Calculated defect formation energy and maximum shift of a host atom for titanium interstitials

All values in the following table come from PET-OMAD-S calculations in UPET 0.3.1 and give the defect formation energy and maximum shift of a host atom of 10 titanium interstitials.

| crystal | crystal structure | defect | defect formation energy (eV) | max. shift of a host atom (Å) |
|---|---|---|---|---|
| Ti5Se4 | I4/m | Ti interstitial, cell of 28 atoms | 0.7 | 0.19 |
| TiMoC | P3m1 | Ti interstitial, cell of 28 atoms | 5.1 | 0.21 |
| TiSn3S8 | R-3m | Ti interstitial, cell of 25 atoms | -2.3 | 0.24 |
| Ti | fcc | Ti interstitial, cell of 28 atoms | 2.8 | 0.33 |
| HfTi4N4 | I4/m | Ti interstitial, cell of 37 atoms | 6.5 | 0.59 |
| TiAg | P4/nmm | Ti interstitial, cell of 33 atoms | 3.8 | 0.65 |
| Ta2O5 | Cmmm | Ti interstitial, cell of 29 atoms | 0.5 | 1.06 |
| Hf3Ti3N4 | R32 | Ti interstitial, cell of 41 atoms | 5.0 | 1.61 |
| Ti3Mo3P4C2 | P-3m1 | Ti interstitial, cell of 49 atoms | 2.8 | 1.80 |
| TiNbAlC | P-3m1 | Ti interstitial, cell of 33 atoms | 2.8 | 2.52 |

Of all the crystals in the table, the Ti interstitial in HfTi4N4 has the highest defect formation energy at 6.5 eV, while the Ti interstitial in TiSn3S8 has the lowest at -2.3 eV. No clear trend links the defect formation energy to the maximum shift of a host atom in the data shown here.